### The Young's modulus and volume per atom of crystals of three elements

The table below lists the Young's modulus and volume per atom of 9 crystals of three elements, all calculated with MACE-MPA-0+D3(BJ) in MACE 0.3.16.

```
crystal          Young's modulus (GPa)  volume per atom (Å³)
In2SeS (P-1)                      48.3                 24.93
LuGaO3 (R32)                     195.0                 11.61
Si3SnO8 (Immm)                   386.5                  9.05
TaNbP2 (Imm2)                    344.4                 15.04
MgZnBr4 (P2/m)                    33.5                 25.43
TaPO4 (Cmmm)                     218.2                  9.98
La4Te3N2 (Pnnm)                   57.1                 29.17
Ga7InSe8 (P3m1)                   49.6                 25.30
ZrSi3O8 (P2/m)                   405.4                  9.08
```

- The highest Young's modulus in the table belongs to ZrSi3O8 (405.4 GPa), the lowest to MgZnBr4 (33.5 GPa).
- As a broad tendency, the crystals with the higher Young's modulus are those with the smaller volume per atom, but the tendency admits exceptions.
- One departure from the rule is found in La4Te3N2, whose Young's modulus of 57.1 GPa is higher than the 48.3 GPa of In2SeS, while its volume per atom of 29.17 Å³ is larger than the 24.93 Å³ of In2SeS.
- Among the 4 crystals that contain oxygen, the mean Young's modulus is 301.3 GPa. The remaining crystals have a mean of 106.6 GPa.